We calculated the outward shift of the neighbours, density of states near the Fermi level, maximum shift of a host atom and defect formation energy for 7 point defects in crystals that contain carbon with r2SCAN+SOC in the unnamed plane-wave code, and the results are listed below.

| crystal | crystal structure | defect | mean outward shift of neighbours (Å) | DOS within 0.4 eV of the Fermi level (states/eV per atom) | max. shift of a host atom (Å) | defect formation energy (eV) |
|---|---|---|---|---|---|---|
| Y8C3N | R-3m | N-on-C antisite, cell of 24 atoms | -0.01 | 0.694 | 0.0 | -2.3 |
| Nb10Si6C | P-31m | Si vacancy, cell of 33 atoms | -0.02 | 0.462 | 0.1 | 3.5 |
| Ti4Al2WC3 | R3m | Al-on-W antisite, cell of 40 atoms | -0.01 | 0.338 | 0.0 | 1.0 |
| Zr3NbC2N2 | R-3m | Zr-on-Nb antisite, cell of 32 atoms | 0.04 | 0.297 | 0.0 | -0.6 |
| TaNbC2 | R-3m | Ta vacancy, cell of 27 atoms | 0.06 | 0.270 | 0.1 | 4.0 |
| NbWSi2C4 | P3m1 | W vacancy, cell of 31 atoms | 0.11 | 0.261 | 0.1 | 1.9 |
| Si4Sn3C3 | R3m | C vacancy (site 3 of 3), cell of 29 atoms | -1.31 | 0.182 | 1.3 | -2.1 |

The density of states near the Fermi level runs from 0.182 states/eV per atom for the C vacancy in Si4Sn3C3 up to 0.694 states/eV per atom for the N-on-C antisite in Y8C3N. There is a tendency here: a larger maximum shift of a host atom usually goes along with a lower density of states near the Fermi level. The Si vacancy in Nb10Si6C and the Zr-on-Nb antisite in Zr3NbC2N2 go against this. With 0.1 Å, the Si vacancy in Nb10Si6C has the larger maximum shift of a host atom (for the Zr-on-Nb antisite in Zr3NbC2N2 it is 0.0 Å), but the density of states near the Fermi level of the Si vacancy in Nb10Si6C, 0.462 states/eV per atom, is higher than that of the Zr-on-Nb antisite in Zr3NbC2N2, 0.297 states/eV per atom.

The defect energies are for neutral defects, with atoms exchanged with the pure elements.